## Point defects in crystals that contain zirconium, calculated density of states near the Fermi level and outward shift of the neighbours

The density of states near the Fermi level and outward shift of the neighbours below were calculated for 10 point defects in crystals that contain zirconium with PBE, using VASP 6.6.1.

```
crystal    crystal structure                                               defect  DOS within 0.4 eV of the Fermi level (states/eV per atom)  mean outward shift of neighbours (Å)
ZrMoTe8                 P422                  Te-on-Mo antisite, cell of 40 atoms                                                       0.32                                 0.226
ZrHf4NbN6               P3m1           Hf vacancy (site 4 of 4), cell of 35 atoms                                                       0.27                                 0.101
ZrHfTiN3                P3m1  N vacancy (next to 3 Ti and 3 Zr), cell of 23 atoms                                                       0.38                                 0.069
ZrWC                    P3m1                   Zr-on-W antisite, cell of 27 atoms                                                       0.58                                 0.065
ZrTa2C3                P-3m1                         Ta vacancy, cell of 23 atoms                                                       0.26                                 0.063
Zr4Al3                P6/mmm    Al-on-Zr antisite (8-fold site), cell of 28 atoms                                                       0.61                                 0.015
ZrWS2                   Pmm2   S vacancy (next to 4 W and 2 Zr), cell of 31 atoms                                                       0.50                                 0.004
Zr2HfN3                P-3m1    Hf-on-Zr antisite (site 2 of 2), cell of 36 atoms                                                       0.27                                -0.022
ZrMoN2                   P-6           Zr vacancy (3-fold site), cell of 35 atoms                                                       0.25                                -0.028
ZrRe2               P6_3/mmc           Re vacancy (site 1 of 2), cell of 35 atoms                                                       0.90                                -0.058
```

Here density of states near the Fermi level says little about outward shift of the neighbours. Of all entries, the Te-on-Mo antisite in ZrMoTe8 has the largest outward shift of the neighbours (0.226 Å) and the Re vacancy in ZrRe2 the smallest (-0.058 Å).